A table of point defects in crystals that contain nitrogen with their gap between filled and empty levels and maximum atomic spin moment

The table below lists the gap between filled and empty levels and maximum atomic spin moment of 11 point defects in crystals that contain nitrogen, all calculated with mBJ in VASP. All crystal structures were first relaxed with PBEsol, and the calculations were then done on those structures.

\begin{tabular}{lrrrr}
\hline
crystal & crystal structure & defect & gap between filled and empty levels (eV) & max. spin moment of an atom (μB) \\
\hline
TaNb2N3 & R32 & Nb vacancy, −1\% biaxial strain in the (0001) plane, cell of 23 atoms & 0.00 & 0.173 \\
Si3N4 & P31c & Sb-doped, cell of 28 atoms & 0.98 & 0.239 \\
Si4SeN4O & Cm & N interstitial, cell of 31 atoms & 3.09 & 0.612 \\
ScAlGa2N4 & P-42m & 25\% C & 1.72 & 0.394 \\
Ge3N4 & P6\_3/m & Bi-doped, cell of 28 atoms & 0.34 & 0.223 \\
AlBN2 & Pm & Al vacancy, cell of 31 atoms & 1.24 & 0.282 \\
Y3Al2InN6 & P31m & N interstitial, cell of 37 atoms & 1.22 & 0.419 \\
Sc3Al2N5 & C2/m & far pair of C dopants, cell of 30 atoms & 0.18 & 0.391 \\
Sc2AlN3 & Immm & Hg-doped, −1.5\% biaxial strain in the (001) plane, cell of 30 atoms & 0.45 & 0.168 \\
Si3Ge3N8 & C2 & Ge vacancy (site 2 of 2), cell of 27 atoms & 1.61 & 0.578 \\
AlN & wurtzite & Sn-doped, cell of 48 atoms & 0.27 & 0.175 \\
\hline
\end{tabular}

- If we sort by maximum atomic spin moment, the N interstitial in Si4SeN4O comes out on top with 0.612 μB and Hg-doped Sc2AlN3 ends up last with 0.168 μB.
- There is a clear tendency here: where the maximum atomic spin moment is larger, the gap between filled and empty levels is usually larger too.
- Compare Sc3Al2N5 (far pair of C dopants) and Hg-doped Sc2AlN3. Sc3Al2N5 (far pair of C dopants) has the larger maximum atomic spin moment, 0.391 μB against 0.168 μB. But its gap between filled and empty levels, 0.18 eV, is smaller than the 0.45 eV of Hg-doped Sc2AlN3.